# Calculated defect formation energy and density of states near the Fermi level for point defects in crystals that contain titanium

For 10 point defects in crystals that contain titanium I computed the defect formation energy and density of states near the Fermi level with r2SCAN in GPAW, and the results are collected in the table below.

```
crystal     crystal structure                                             defect  defect formation energy (eV)  DOS within 0.4 eV of the Fermi level (states/eV per atom)
Hf3TiC4                  Pmmm                       Ti vacancy, cell of 31 atoms                         8.914                                                        0.2
Zr3Ti2Si3            P6_3/mcm                   B interstitial, cell of 33 atoms                        −0.698                                                        0.6
TiNbC2                   R-3m                Ti-on-Nb antisite, cell of 28 atoms                        −0.681                                                        0.3
TiRh3              Cu3Au type                Rh-on-Ti antisite, cell of 32 atoms                         3.669                                                        0.8
ZrTiN2                  P-6m2                   N interstitial, cell of 37 atoms                         2.994                                                        0.3
TiNb2MoN4                P3m1  Mo-on-Nb antisite (site 2 of 2), cell of 32 atoms                         1.152                                                        0.4
HfTi3Si8                 Amm2         Ti vacancy (site 2 of 2), cell of 35 atoms                         3.054                                                        0.2
Zr2Ti3N5                 C2/m                Ti-on-Zr antisite, cell of 30 atoms                         0.053                                                        0.4
TiC                 rock salt                        C vacancy, cell of 31 atoms                        −0.994                                                        0.2
Ti2TaNbSi4               Pmmm  Nb-on-Si antisite (site 2 of 2), cell of 32 atoms                         1.028                                                        0.5
```

Comparing the defect formation energy with the density of states near the Fermi level row by row, no consistent pattern shows up. The mean density of states near the Fermi level is 0.2 states/eV per atom over the 3 crystals that contain carbon and 0.5 states/eV per atom over the others.

These are neutral defects, and the energies assume that atoms are exchanged with the pure elements.